Using UPET at the PET-OMat-S level, we computed the substitution energy, change in volume per atom and distance to the site's neighbours of 9 phosphorus-doped crystals. The table collects these results.

```
crystal    crystal structure                                                                defect  substitution energy (eV)  change in volume (%)  mean distance to neighbours (Å)
Si2Ge                   P3m1                                             P-doped, cell of 36 atoms                       0.1                  −0.9                             2.36
SiSnC2                  P3m1                                             P-doped, cell of 32 atoms                       1.4                  −0.6                             1.93
Li2MgSi                P-43m                                             P-doped, cell of 32 atoms                      −0.7                  −0.5                             2.97
RuSi               CsCl type                                             P-doped, cell of 32 atoms                       0.9                   0.1                             2.54
CdHg5SeS5               P3m1                                             P-doped, cell of 36 atoms                       1.0                   0.1                             2.48
NaCrS2                  R-3m                                             P-doped, cell of 28 atoms                       1.9                   0.2                             2.38
HfS2                I4_1/amd                                             P-doped, cell of 24 atoms                       2.5                   0.3                             2.57
MgCd2SeS2                 Cm  P-doped, −2.4% biaxial strain in the (11-20) plane, cell of 24 atoms                       2.3                   0.3                             2.47
Si4GeC3                I-42m                                             P-doped, cell of 32 atoms                      −0.1                   3.4                             2.26
```

Sorting the crystals by change in volume per atom does not bring any order into the distance to the site's neighbours. No crystal in the table exceeds P-doped Li2MgSi in distance to the site's neighbours (2.97 Å), and none falls below P-doped SiSnC2 (1.93 Å). Each defect is neutral, and its energy is taken with the pure elements as the source and sink of atoms.